### Computed electron affinity and ionisation energy across films that contain titanium

For 9 films that contain titanium, the table gives electron affinity and ionisation energy. The values come from LAK calculations that I run in VASP. For the structures, I rely on relaxations done with PBEsol before the present calculations.

| crystal | crystal structure | film | electron affinity (eV) | ionisation energy (eV) |
|---|---|---|---|---|
| TiC(110) | zinc blende | 14.9 Å | 3.29 | 3.76 |
| HfTiO4(010) | Pc | 15.8 Å | 4.66 | 8.36 |
| ZrTiO4(010) | P2/c | 5.1 Å | 4.19 | 8.49 |
| Ti2SeO3(101) | – | 10 Å, Se at the surface | 5.47 | 6.74 |
| TiGe2O6(001) | C2 | 11.6 Å | 4.56 | 8.76 |
| MgTiBi2O6(11-20) | R-3 | 11.3 Å | 3.50 | 5.90 |
| TiSiO4(110) | Imm2 | 4.9 Å | 5.65 | 6.39 |
| TiO2(001) | – | 12 Å, O at the surface | 4.63 | 6.51 |
| Ti5Se2O8(001) | – | 12 Å, Se at the surface | 5.64 | 6.41 |

TiC(110) has the lowest ionisation energy, 3.76 eV, and TiGe2O6(001) the highest, 8.76 eV. The electron affinity tells you little about the ionisation energy here. The two show no clear link in this table. TiGe2O6(001) has an ionisation energy of 8.76 eV and TiO2(001) one of 6.51 eV, although their electron affinity is almost the same (4.56 eV and 4.63 eV).